**Calculated mean nearest-neighbour distance, formation energy and effective electron mass of crystals that contain silicon**

The following table gives mean nearest-neighbour distance, formation energy and effective electron mass for 7 crystals that contain silicon. Each value is a calculated one. The method is HSE06, and the program is VASP 6.6.1.

```
crystal         structure  mean nearest-neighbour distance (Å)  formation energy (eV/atom)  electron mass (mₑ)
TiSiO4             P6_3mc                                 1.65                     -3.0874                2.69
HfSiO4           I4_1/amd                                 1.70                     -3.3859                3.16
Si3N4              P6_3/m                                 1.73                     -1.2471                0.48
SiSn5N8                Pm                                 1.94                      0.1024                0.20
CdAg2SiSe2S2           C2                                 2.33                     -0.5094                0.18
Be2SiSnSb2As2          P1                                 2.37                     -0.1207                0.27
ZnSiSbAs       I2_12_12_1                                 2.47                     -0.1270                0.11
```

The formation energy is highest for SiSn5N8, at 0.1024 eV/atom. It is lowest for HfSiO4, at -3.3859 eV/atom. Crystals with a higher formation energy mostly have a larger mean nearest-neighbour distance as well. SiSn5N8 and ZnSiSbAs go against this trend. SiSn5N8 has the higher formation energy of the two, 0.1024 eV/atom against -0.1270 eV/atom. Yet its mean nearest-neighbour distance is smaller: 1.94 Å against 2.47 Å.